Here we have 14 films that contain scandium. For each one the table gives the band gap and mean nearest-neighbour distance. These are calculated values, from PBEsol runs in VASP.

<table>
<tr><th>crystal</th><th>crystal structure</th><th>film</th><th>band gap (eV)</th><th>mean nearest-neighbour distance (Å)</th></tr>
<tr><td>MgSc6Zn2Al3(110)</td><td>–</td><td>7 Å, Zn at the surface</td><td>0.000</td><td>2.89</td></tr>
<tr><td>Sc2Cd3Ag3(0001)</td><td>–</td><td>10 Å, Ag at the surface</td><td>0.000</td><td>2.86</td></tr>
<tr><td>ScAuSn(110)</td><td>half-Heusler</td><td>11.3 Å</td><td>0.000</td><td>2.74</td></tr>
<tr><td>MgSc2Ga2(100)</td><td>P4/mbm</td><td>10.8 Å</td><td>0.000</td><td>2.72</td></tr>
<tr><td>Sc2ZnAgGe2(10-10)</td><td>–</td><td>8 Å, Zn at the surface</td><td>0.000</td><td>2.65</td></tr>
<tr><td>ScS(110)</td><td>rock salt</td><td>3.6 Å</td><td>0.000</td><td>2.44</td></tr>
<tr><td>YSc2In3N6(100)</td><td>C2/m</td><td>20.9 Å</td><td>1.434</td><td>2.26</td></tr>
<tr><td>ScInN2(010)</td><td>C2/m</td><td>4.9 Å</td><td>0.000</td><td>2.18</td></tr>
<tr><td>LuYSc3N5(100)</td><td>–</td><td>10 Å, Lu at the surface</td><td>0.215</td><td>2.12</td></tr>
<tr><td>Sc2Al2InN5(100)</td><td>C2/m</td><td>8.8 Å</td><td>0.262</td><td>2.01</td></tr>
<tr><td>ScZnInO4(11-20)</td><td>R3m</td><td>6.8 Å</td><td>1.844</td><td>1.98</td></tr>
<tr><td>ScAl2InN4(010)</td><td>–</td><td>12 Å, Sc at the surface</td><td>1.291</td><td>1.95</td></tr>
<tr><td>ScAl2InO6(10-10)</td><td>P-3m1</td><td>8.4 Å</td><td>1.988</td><td>1.90</td></tr>
<tr><td>ScAlO3(11-20)</td><td>R3m</td><td>9.6 Å</td><td>3.921</td><td>1.87</td></tr>
</table>

A rough rule holds in this set. A larger mean nearest-neighbour distance tends to come with a smaller band gap. Treat it as a tendency only. Not every pair follows the trend. For YSc2In3N6(100) the mean nearest-neighbour distance is 2.26 Å and the band gap is 1.434 eV. For LuYSc3N5(100) they are 2.12 Å and 0.215 eV. So YSc2In3N6(100) has the larger mean nearest-neighbour distance, but its band gap is larger. In this set, MgSc6Zn2Al3(110) has the largest mean nearest-neighbour distance: 2.89 Å. ScAlO3(11-20) lies at the other end, with 1.87 Å.